# Crystals of space group C2 and their computed effective hole mass, mean nearest-neighbour distance and band gap

We computed effective hole mass, mean nearest-neighbour distance and band gap with PBE in VASP for 18 crystals of space group C2, and the table gives the results.

```
crystal	hole mass (mₑ)	mean nearest-neighbour distance (Å)	band gap (eV)
TiSi2O6	2.6	1.65	4.1
LiAlSiGeO6	2.2	1.74	4.0
HfCdSi2O7	2.6	1.73	3.6
Si2TeO3	1.5	1.78	2.7
Lu2Y2S5O	1.0	2.49	2.4
Zn2GeO3	1.8	1.94	2.0
Au2SbAsO8	2.0	1.86	1.8
Sc3Ga2InN6	0.5	2.18	1.7
CdGe2SnO7	2.7	1.84	1.7
CsGeI2Br	0.4	3.13	1.5
Al5Sb2AsP2	0.3	2.46	1.3
Al5Sb2P3	0.3	2.45	1.2
Mg2Te3C2O3	0.3	1.69	1.2
GaHgTeSe	0.6	2.60	1.0
AlIn7As2P6	0.1	2.54	0.4
Si5Ge6Sn	0.1	2.45	0.4
RbK3Pd6Te8	0.7	2.91	0.4
Al3GaIn2Sb6	0.1	2.72	0.3
```

Looking at the mean nearest-neighbour distance, CsGeI2Br sits at the top with 3.13 Å, while TiSi2O6 is at the bottom with 1.65 Å. As a rule, crystals with a larger mean nearest-neighbour distance here have a smaller band gap, though not every pair follows it. The tendency does not hold for Lu2Y2S5O compared with Mg2Te3C2O3. Although the mean nearest-neighbour distance of Lu2Y2S5O is larger, at 2.49 Å against 1.69 Å, its band gap of 2.4 eV is larger than the 1.2 eV of Mg2Te3C2O3. Lu2Y2S5O and Si5Ge6Sn have nearly the same mean nearest-neighbour distance (2.49 Å and 2.45 Å), but clearly different band gaps: 2.4 eV against 0.4 eV.